### Calculated distance to the site's neighbours and change in volume per atom for point defects in crystals that contain silicon

13 point defects in crystals that contain silicon were calculated with MACE-MPA-0 in MACE 0.3.16. The table gives their distance to the site's neighbours and change in volume per atom.

| crystal | crystal structure | defect | mean distance to neighbours (Å) | change in volume (%) |
|---|---|---|---|---|
| Si5Ge | P2/m | 10% B | 2.1031 | -7.36 |
| TiPtSi | half-Heusler | Ni-doped, cell of 24 atoms | 2.4716 | -1.62 |
| Ti6AlSiC4 | P-6m2 | O-doped, cell of 48 atoms | 2.1763 | -0.28 |
| SiGeO4 | Cmmm | Ti-doped, −2.25% biaxial strain in the (001) plane, cell of 24 atoms | 1.9075 | 0.47 |
| LaCu2Si2 | I4/mmm | Zn-doped, cell of 25 atoms | 2.5050 | 0.59 |
| SiGe | P2_1/m | 12.5% Ga, −1.2% biaxial strain in the (001) plane | 2.4139 | 0.66 |
| SiC | wurtzite | 5.56% Ga | 2.0228 | 1.01 |
| TiMoSi | Ima2 | Al-doped, cell of 24 atoms | 2.5964 | 1.07 |
| WMoSi4 | Cmme | 12.5% Ge | 2.6502 | 1.50 |
| Cs2SiAs2 | Ibam | 12.5% Sn | 2.6162 | 2.85 |
| CoNiSi4 | Pmmn | Pt-doped, cell of 24 atoms | 2.4900 | 3.06 |
| LaSi | Pnma | 12.5% In | 2.7007 | 3.88 |
| Si13Ge | R3m | 7.69% Sb | 2.6273 | 4.85 |

Of all entries, Si13Ge with 7.69% Sb reaches the largest change in volume per atom (4.85 %), while Si5Ge with 10% B has the smallest (-7.36 %). A larger change in volume per atom tends to go with a larger distance to the site's neighbours in this set. The trend breaks for SiC with 5.56% Ga and Ni-doped TiPtSi. Although the change in volume per atom of SiC with 5.56% Ga is larger, at 1.01 % against -1.62 %, its distance to the site's neighbours of 2.0228 Å is smaller than the 2.4716 Å of Ni-doped TiPtSi.